The table below collects the calculated net spin moment per atom outside the frozen 4f shells and formation energy of 9 crystals that contain iron, obtained with PBE in VASP. Only the mean atomic mass was not calculated, since it follows directly from the formula.

```
crystal               net moment per atom, without frozen 4f (μB)  mean atomic mass (u)  formation energy (eV/atom)
TbCr2Fe10 (Immm)                                             1.33                    63                        0.00
DyAlFe2 (P-3m1)                                              0.90                    75                       -0.22
Ca2SmZn9Fe6 (P6/mmm)                                         0.64                    64                       -0.02
TmFe6Si6 (Cmcm)                                              0.52                    52                       -0.49
Tm2Fe2CoPb5 (Ibam)                                           0.47                   154                        0.15
NaNd4Fe10As10 (I4/m)                                         0.00                    76                       -0.56
Sm2Fe3Ge (P6_3/mmc)                                          0.00                    90                       -0.20
Nd3Y5Zn2Fe2 (F-43m)                                          0.00                    93                       -0.08
Pr2Ga8Fe (P4/mmm)                                            0.00                    81                       -0.41
```

As a rule, the mean atomic mass tends to be lower where the net spin moment per atom outside the frozen 4f shells is larger. For Tm2Fe2CoPb5, the net spin moment per atom outside the frozen 4f shells of 0.47 μB exceeds the 0.00 μB of NaNd4Fe10As10, yet its mean atomic mass is higher, 154 u against 76 u, contrary to the trend.